**Calculated Young's modulus, volume per atom and minimum optical phonon frequency for crystals of space group Cm**

For 9 crystals of space group Cm we have calculated the Young's modulus, volume per atom and minimum optical phonon frequency with PET-OMAD-S, using UPET 0.3.1, and the results are collected in the following table.

| crystal | Young's modulus (GPa) | volume per atom (Å³) | min. optical phonon at Γ (cm⁻¹) |
|---|---|---|---|
| Ga3In3Sb5P | 59.60 | 29.803 | 33 |
| Si4Ge5Sn | 97.11 | 22.465 | 53 |
| TiTa2Nb2C5 | 387.65 | 10.780 | 109 |
| GaB4P5 | 246.68 | 12.929 | 116 |
| Ga3InSbAs3 | 76.46 | 25.506 | 44 |
| In2IBr | 23.22 | 32.559 | 21 |
| CdHg2S3 | 41.42 | 25.116 | 23 |
| TaW2Si3 | 300.78 | 14.667 | 125 |
| TaW2MoP4 | 298.57 | 14.478 | 133 |

In the table, In2IBr has the largest volume per atom and TiTa2Nb2C5 the smallest, with values of 32.559 Å³ and 10.780 Å³ respectively. On the whole, crystals with a larger volume per atom tend to have a lower Young's modulus, although the trend is not without exceptions. TaW2Si3 is one case that doesn't fit. Its volume per atom of 14.667 Å³ is larger than the 12.929 Å³ of GaB4P5. Its Young's modulus of 300.78 GPa is higher than the 246.68 GPa of GaB4P5.